This table covers 16 crystals of space group Pm. Its columns give the mean nearest-neighbour distance and density, computed with SevenNet-0 using SevenNet. The mean atomic mass is not a calculated result. It follows directly from the formula.

\begin{tabular}{lrrr}
\hline
crystal & mean nearest-neighbour distance (Å) & mean atomic mass (u) & density (g/cm³) \\
\hline
Cd3HgTe4 & 2.870 & 131.0 & 5.949 \\
Cd4TeSeS2 & 2.627 & 90.0 & 5.092 \\
Ti3Al2Ni3 & 2.514 & 46.7 & 5.708 \\
Ni5Pd3 & 2.505 & 76.6 & 9.944 \\
AlInAsP & 2.457 & 61.9 & 4.165 \\
NiPdPt2Si2Ge2 & 2.431 & 94.6 & 10.251 \\
NiRu3Si4 & 2.424 & 59.3 & 7.328 \\
Pt2Ir2Si3Ge & 2.414 & 116.4 & 12.405 \\
NiPt2RuSi4 & 2.405 & 82.8 & 9.720 \\
Nb2InCoS2 & 2.368 & 70.6 & 7.054 \\
Si4Sn3C & 2.257 & 60.1 & 4.456 \\
AlGa3As3N & 2.217 & 59.4 & 4.880 \\
Mg2ZnCdTeSO2 & 2.190 & 52.3 & 4.359 \\
SiGeSn2O8 & 1.918 & 38.8 & 6.033 \\
GaAl3N4 & 1.907 & 25.8 & 3.941 \\
Na2PNO6 & 1.570 & 18.7 & 2.122 \\
\hline
\end{tabular}

Cd3HgTe4 has the largest mean nearest-neighbour distance here, 2.870 Å. Na2PNO6 has the smallest, 1.570 Å. The mean atomic mass and the mean nearest-neighbour distance tend to move together. A higher mean atomic mass usually comes with a larger mean nearest-neighbour distance. There can be exceptions. Not every pair follows this. For NiPt2RuSi4, the mean atomic mass is 82.8 u, above the 46.7 u of Ti3Al2Ni3. But the mean nearest-neighbour distance of NiPt2RuSi4 is 2.405 Å, which is smaller than the 2.514 Å of Ti3Al2Ni3.